## Sheets that contain sulfur, electron affinity, ionisation energy and minimum direct gap

The table holds the electron affinity, ionisation energy and minimum direct gap of 17 sheets that contain sulfur. All values are my own calculations with LDA, run in GPAW 26.7.0. I used structures relaxed with r2SCAN+D3(BJ) as input for these calculations.

\begin{tabular}{lrrrr}
\hline
crystal & form & electron affinity (eV) & ionisation energy (eV) & minimum direct gap (eV) \\
\hline
Hf2TiS6 & 2 layers & 5.8 & 6.3 & 0.507 \\
Hf2Se3S & 2 layers & 5.4 & 5.9 & 0.551 \\
ZrHfSe3S & single layer & 5.5 & 5.9 & 0.553 \\
Bi2S3 & 2 layers & 5.6 & 6.3 & 0.688 \\
HfS3 & 2 layers & 5.2 & 6.0 & 0.944 \\
ZrHfS4 & single layer & 5.6 & 6.6 & 1.002 \\
InS & 3 layers & 5.0 & 6.0 & 1.060 \\
WS3 & 3 layers & 4.9 & 6.0 & 1.110 \\
ZrHf2Se4S2 & single layer & 5.3 & 6.0 & 1.335 \\
Hf2SnS6 & single layer & 5.8 & 6.7 & 1.482 \\
MoS2 & 5 layers & 4.6 & 5.6 & 1.645 \\
NbS2Br2 & single layer & 4.1 & 5.8 & 1.669 \\
Pt2SnSe4S2 & single layer & 4.6 & 6.2 & 1.698 \\
W2SeS3 & single layer & 4.0 & 5.8 & 1.754 \\
HfS2 & 3 layers & 5.5 & 6.5 & 1.789 \\
Cu2WS4 & 2 layers & 4.4 & 5.9 & 1.949 \\
GaS & 2 layers & 4.0 & 6.0 & 2.076 \\
\hline
\end{tabular}

As a rule, a larger minimum direct gap goes with a smaller electron affinity in this table. An exception I find is Hf2SnS6, whose minimum direct gap (1.482 eV) is larger than that of Hf2Se3S (0.551 eV) while its electron affinity (5.8 eV) is larger than that of Hf2Se3S (5.4 eV). I see the same kind of exception for HfS2 and WS3. With 1.789 eV, HfS2 has a larger minimum direct gap than WS3 with 1.110 eV, but its electron affinity of 5.5 eV is larger than the 4.9 eV of WS3.